# Results for films with (100) faces: surface energy and mean nearest-neighbour distance

Calculations with PET-OMat-S in UPET gave the surface energy and mean nearest-neighbour distance listed here for 9 films with (100) faces.

```
crystal,crystal structure,film,surface energy (J/m²),mean nearest-neighbour distance (Å)
Ga2AsP(100),P-4m2,5.9 Å,0.667,2.4095
Ga3SbAs2(100),Imm2,6.2 Å,0.514,2.5150
HfGeO4(100),Cmmm,9.8 Å,0.907,1.9204
Mg3RuC4(100),Immm,6.8 Å,1.088,1.8034
AgInTe2(100),P-42_1m,11.0 Å,0.113,2.7496
CoNiSi4(100),C2/m,6.2 Å,1.289,2.2920
Al2In3Sb3As2(100),Imm2,6.7 Å,0.460,2.6572
Fe3NiP2(100),Pmn2_1,7.0 Å,1.864,2.2117
AlFe2B2(100),Cmmm,7.2 Å,2.823,1.9910
```

AlFe2B2(100) had the highest surface energy, 2.823 J/m², and AgInTe2(100) the lowest, 0.113 J/m². Where the mean nearest-neighbour distance was larger, the surface energy was usually lower. A counterexample was CoNiSi4(100) compared with HfGeO4(100). Its mean nearest-neighbour distance of 2.2920 Å exceeded the 1.9204 Å of HfGeO4(100), but its surface energy of 1.289 J/m² was higher than the 0.907 J/m² of HfGeO4(100).